Below we give the distance to the site's neighbours and maximum gap near the Fermi level for 13 point defects in crystals that contain indium, as calculated with PBEsol in VASP 6.6.1.

| crystal | crystal structure | defect | mean distance to neighbours (Å) | max. gap near the Fermi level (eV) |
|---|---|---|---|---|
| InGeSbTe4 | – | Zn-doped, sheet, cell of 28 atoms | 3.171 | 0.331 |
| InSb3Te6 | – | Cl-doped, sheet, cell of 20 atoms | 2.901 | 0.286 |
| AlGaInAs3 | P3m1 | Se-doped, cell of 24 atoms | 2.657 | 0.213 |
| Al3InSbP3 | Pmm2 | Sn-doped, cell of 32 atoms | 2.560 | 0.579 |
| GaInP2 | R3m | Sn-doped, cell of 28 atoms | 2.521 | 0.687 |
| Ga2InP3 | P3m1 | Ge-doped, cell of 24 atoms | 2.413 | 0.340 |
| AlInAsP | R3m | Zn-doped, −1.5% biaxial strain in the (0001) plane, cell of 28 atoms | 2.392 | 0.753 |
| CaIn2O4 | spinel | La-doped, cell of 28 atoms | 2.272 | 1.919 |
| AlInCdO4 | Imma | Sb-doped, cell of 28 atoms | 2.165 | 0.820 |
| Ga2InN3 | I-4m2 | Ge-doped, +2% biaxial strain in the (001) plane, cell of 30 atoms | 1.913 | 0.534 |
| Al2GaInN4 | P-42m | Ge-doped, cell of 32 atoms | 1.897 | 1.942 |
| LiInSi2O6 | C2/c | Ga-doped, cell of 40 atoms | 1.825 | 3.518 |
| In2B3N5 | Imm2 | 20% C | 1.754 | 0.964 |

The maximum gap near the Fermi level and the distance to the site's neighbours run in opposite directions: where the maximum gap near the Fermi level is larger, the distance to the site's neighbours is usually smaller. Zn-doped AlInAsP and Ge-doped Ga2InN3 illustrate a departure: the maximum gap near the Fermi level is 0.753 eV for Zn-doped AlInAsP and 0.534 eV for Ge-doped Ga2InN3, but the distance to the site's neighbours of Zn-doped AlInAsP (2.392 Å) is larger than that of Ge-doped Ga2InN3 (1.913 Å). Zn-doped InGeSbTe4 and Se-doped AlGaInAs3 form another exception. Zn-doped InGeSbTe4 has the larger maximum gap near the Fermi level (0.331 eV versus 0.213 eV), yet its distance to the site's neighbours is larger (3.171 Å versus 2.657 Å).